## Results for crystals of two elements: minimum direct gap, volume per atom and density

We computed the minimum direct gap, volume per atom and density of 14 crystals of two elements at the LDA level in GPAW, and the table gathers the values. Unlike the calculated values, the mean atomic mass comes from the formula rather than from the calculations.

| crystal | minimum direct gap (eV) | volume per atom (Å³) | density (g/cm³) | mean atomic mass (u) |
|---|---|---|---|---|
| SrTe (rock salt) | 2.2 | 34.73 | 5.14 | 107.6 |
| WO2 (P6_3/mmc) | 1.6 | 11.13 | 10.73 | 71.9 |
| AgCl (wurtzite) | 0.8 | 24.03 | 4.95 | 71.7 |
| Cs2S (P6_3/mmc) | 2.3 | 34.12 | 4.83 | 99.3 |
| BaO (P4_2/mnm) | 1.7 | 25.74 | 4.95 | 76.7 |
| K2Te (P6_3/mmc) | 1.5 | 33.64 | 3.39 | 68.6 |
| GeSe2 (P3_221) | 1.0 | 24.95 | 5.12 | 76.9 |
| LiF (wurtzite) | 7.5 | 9.66 | 2.23 | 13.0 |
| Li3N (ReO3 type) | 1.9 | 14.04 | 1.03 | 8.7 |
| Al2S3 (I4_1md) | 2.9 | 22.79 | 2.19 | 30.0 |
| SiGe (Imm2) | 0.4 | 20.94 | 3.99 | 50.4 |
| BeF2 (fluorite) | 7.8 | 7.45 | 3.49 | 15.7 |
| GaSe (R-3m) | 0.6 | 23.56 | 5.24 | 74.3 |
| CsCl (CsCl type) | 5.0 | 31.21 | 4.48 | 84.2 |

Looking at the volume per atom, the largest value belongs to SrTe (34.73 Å³) and the smallest to BeF2 (7.45 Å³). Crystals with a larger volume per atom mostly show a higher mean atomic mass too, although not every pair need follow this. K2Te and GeSe2 run against this pattern. K2Te has the larger volume per atom (33.64 Å³ vs. 24.95 Å³), and still its mean atomic mass, 68.6 u, is lower than the 76.9 u found for GeSe2.